We start with a table of 10 point defects in crystals that contain zirconium. Its columns show the change in volume per atom and distance to the site's neighbours, each calculated with UPET at the PET-OMAD-S level.

| crystal | crystal structure | defect | change in volume (%) | mean distance to neighbours (Å) |
|---|---|---|---|---|
| ZrCo2 | cubic Laves | 25% Mo | 9.354 | 2.440 |
| ZrTaAlC | P-3m1 | 25% Pb | 2.637 | 3.155 |
| Zr5Ga3O | P6_3/mcm | Pb-doped, cell of 36 atoms | 1.387 | 2.846 |
| ZrCr2 | cubic Laves | Y-doped, cell of 24 atoms | 1.120 | 2.996 |
| ZrSi2 | Cmcm | 12.5% Ge | 1.052 | 2.713 |
| Zr2Ti3N5 | I4/mmm | 10% C | 0.833 | 2.216 |
| ZrHf5N6 | P-6m2 | 6.67% W | -0.840 | 2.199 |
| Zr3HfC4 | Pm-3m | W-doped, cell of 32 atoms | -1.504 | 2.250 |
| ZrTiN2 | P-6m2 | 25% Ta | -1.650 | 2.176 |
| ZrN | rock salt | 12.5% Li | -1.670 | 2.289 |

The change in volume per atom ranges from -1.670 % for ZrN with 12.5% Li up to 9.354 % for ZrCo2 with 25% Mo. There is a tendency here: the larger the distance to the site's neighbours, the larger the change in volume per atom. It does not hold for every pair. Not every pair follows this. The change in volume per atom of Y-doped ZrCr2 (1.120 %) is smaller than that of ZrCo2 with 25% Mo (9.354 %), even though Y-doped ZrCr2 has a larger distance to the site's neighbours, 2.996 Å against 2.440 Å. Comparing ZrN with 12.5% Li with ZrHf5N6 with 6.67% W gives another counter-example. Of the two, ZrN with 12.5% Li has the larger distance to the site's neighbours, 2.289 Å rather than 2.199 Å, and yet the change in volume per atom of ZrN with 12.5% Li, -1.670 %, is smaller than the -0.840 % found for ZrHf5N6 with 6.67% W. Splitting the table in two is useful here: the 4 crystals that contain nitrogen average -0.832 % in change in volume per atom, and the others average 2.341 %.